**Calculation record: formation energies of crystals that contain tellurium**

Listed below are 14 crystals that contain tellurium with their formation energies, calculated in VASP 6.6.1 at the r2SCAN+rVV10 level. The column of mean atomic mass is derived from the formula alone.

<table>
<tr><th>crystal</th><th>structure</th><th>formation energy (eV/atom)</th><th>mean atomic mass (u)</th></tr>
<tr><td>Si2Te</td><td>Cmcm</td><td>0.00</td><td>61.26</td></tr>
<tr><td>GeTeSe</td><td>P-3m1</td><td>−0.02</td><td>93.07</td></tr>
<tr><td>GeTe</td><td>rock salt</td><td>−0.02</td><td>100.11</td></tr>
<tr><td>HgTe</td><td>wurtzite</td><td>−0.15</td><td>164.09</td></tr>
<tr><td>PtMoTe4</td><td>P2/m</td><td>−0.16</td><td>133.57</td></tr>
<tr><td>In4Te3</td><td>R-3m</td><td>−0.34</td><td>120.30</td></tr>
<tr><td>TaW3Te4Se4</td><td>P3m1</td><td>−0.38</td><td>129.90</td></tr>
<tr><td>PtTeSe</td><td>P-3m1</td><td>−0.41</td><td>133.88</td></tr>
<tr><td>YGa3GeTe7</td><td>P3m1</td><td>−0.45</td><td>105.33</td></tr>
<tr><td>Ga2TeSe</td><td>P3m1</td><td>−0.51</td><td>86.50</td></tr>
<tr><td>HfPdTe4</td><td>P2/m</td><td>−0.56</td><td>132.55</td></tr>
<tr><td>W4TeSe4S3</td><td>Pm</td><td>−0.67</td><td>106.25</td></tr>
<tr><td>ZrWTeSe3</td><td>P-3m1</td><td>−0.82</td><td>106.60</td></tr>
<tr><td>TiMoTe2S2</td><td>P3m1</td><td>−0.84</td><td>77.19</td></tr>
</table>

Si2Te shows the highest formation energy in the table, 0.00 eV/atom. The lowest formation energy, −0.84 eV/atom, belongs to TiMoTe2S2. The mean atomic mass and the formation energy appear unrelated in these data. Averaged over the 3 crystals that contain tungsten, the formation energy is −0.62 eV/atom. For the remaining crystals it is −0.31 eV/atom. A similar mean atomic mass does not imply a similar formation energy: PtMoTe4 has 133.57 u and −0.16 eV/atom, HfPdTe4 has 132.55 u and −0.56 eV/atom.